# Crystals of space group Cmmm that contain nitrogen: densities

The following 15 crystals of space group Cmmm that contain nitrogen were calculated with PBE in VASP, and the table reports their densities. The mean atomic mass given in the table is derived from the composition alone.

\begin{tabular}{lrr}
\hline
crystal & mean atomic mass (u) & density (g/cm³) \\
\hline
TaN & 97 & 13.80 \\
Hf3AlN4 & 77 & 11.70 \\
Hf2TaN4 & 85 & 11.10 \\
Be2WN3 & 41 & 7.80 \\
Lu2AlN3 & 70 & 7.64 \\
Ho3N & 127 & 6.70 \\
In3PN2 & 67 & 5.94 \\
Zn2GeN3 & 41 & 5.39 \\
MgZr2N4 & 38 & 4.79 \\
ZnSn2N2 & 66 & 4.45 \\
Li3ZrN2 & 23 & 4.18 \\
MgSi2N2 & 22 & 2.48 \\
Be4CN & 10 & 2.33 \\
B5N & 11 & 1.71 \\
Li3Si2N & 15 & 1.58 \\
\hline
\end{tabular}

The density is highest for TaN and lowest for Li3Si2N, with values of 13.80 g/cm³ and 1.58 g/cm³ respectively. Crystals with a higher mean atomic mass tend to have a higher density as well, although the trend is not without exceptions. The trend does not hold for Ho3N and Hf3AlN4. Although the mean atomic mass of Ho3N is higher (127 u compared with 77 u), its density of 6.70 g/cm³ is lower than the 11.70 g/cm³ of Hf3AlN4. In Ho3N, the atoms are heavier than in Hf3AlN4, yet Ho3N is the less dense crystal. The reason is the volume per atom, 31.55 Å³ compared with 10.97 Å³, because density is obtained by dividing the mean atomic mass by the volume per atom. Another exception concerns In3PN2 and Be2WN3. Although the mean atomic mass of In3PN2 (67 u) is higher than that of Be2WN3 (41 u), the density of In3PN2 (5.94 g/cm³) is lower than that of Be2WN3 (7.80 g/cm³). That In3PN2 is less dense than Be2WN3 while having heavier atoms is explained by the room those atoms take up. The volume per atom is 18.79 Å³ for In3PN2 and 8.65 Å³ for Be2WN3, and density is the ratio of mean atomic mass to volume per atom.